The table lists volume per atom and formation energy for 6 crystals that contain tellurium, calculated with r2SCAN in VASP 6.6.1. The column for mean atomic mass is derived from the composition alone.

\begin{tabular}{lrrrr}
\hline
crystal & structure & mean atomic mass (u) & volume per atom (Å³) & formation energy (eV/atom) \\
\hline
LiYTeO & P3m1 & 60 & 21.3 & -2.0968 \\
Mg6Te4SeS & C222 & 64 & 30.3 & -1.1964 \\
LiInTe2 & I-42d & 94 & 33.3 & -0.7921 \\
SnTe & rock salt & 123 & 32.3 & -0.2627 \\
Fe2TeSe3 & Pm & 79 & 17.7 & -0.2223 \\
Ge2BiSbTe5 & Cm & 124 & 32.8 & -0.0736 \\
\hline
\end{tabular}

Volume per atom ranges from 17.7 Å³ for Fe2TeSe3 to 33.3 Å³ for LiInTe2. In general, where the mean atomic mass is higher, the volume per atom is larger too. SnTe and LiInTe2 deviate from this tendency. SnTe has the higher mean atomic mass of the two (123 u against 94 u), yet its volume per atom is smaller than that of LiInTe2 (32.3 Å³ against 33.3 Å³).